All 14 films with (100) faces in the table were calculated in GPAW with HSE06@PBE, and the ionisation energy, band gap and electron affinity given are the resulting values. The crystal structures were relaxed beforehand with PBE.

```
crystal         crystal structure    film  ionisation energy (eV)  band gap (eV)  electron affinity (eV)
Al2GaInN4(100)                I-4   9.2 Å                    5.47            1.4                    4.11
GaAlAs2(100)                P-4m2  18.3 Å                    5.48            1.6                    3.88
GaInAsP(100)               Pmn2_1   8.3 Å                    5.54            1.8                    3.72
Ga5SbP4(100)                 Imm2   4.0 Å                    5.86            2.4                    3.49
GeSe2(100)                   Fdd2  12.7 Å                    5.91            1.8                    4.07
AlGa2As2P(100)               Imm2   4.0 Å                    5.91            2.6                    3.34
GaAlP2(100)                 P-4m2   5.8 Å                    6.02            1.2                    4.84
CaH2(100)                    Pnma   5.9 Å                    6.10            4.4                    1.68
Ge4Se5S3(100)                  C2  10.2 Å                    6.24            2.1                    4.09
PbSbBrO2(100)                I4mm   3.9 Å                    6.44            3.5                    2.91
GaAlN2(100)                Pca2_1   8.2 Å                    6.50            3.2                    3.27
Mg2ZnO3(100)                 C2/m  19.2 Å                    6.57            4.2                    2.38
MgSiO3(100)                  C2/m  18.9 Å                    9.10            6.3                    2.82
MgZnF4(100)               P-42_1m   9.5 Å                   10.93            6.9                    4.02
```

The electron affinity ranges from 1.68 eV for CaH2(100) up to 4.84 eV for GaAlP2(100). A larger electron affinity tends to go with a smaller band gap, although not in every case. This does not hold for MgZnF4(100) and GaAlN2(100). The electron affinity of MgZnF4(100) is larger (4.02 eV against 3.27 eV), but its band gap of 6.9 eV is larger than the 3.2 eV of GaAlN2(100). The 3 crystals that contain oxygen have a mean electron affinity of 2.70 eV, compared with 3.68 eV for the rest.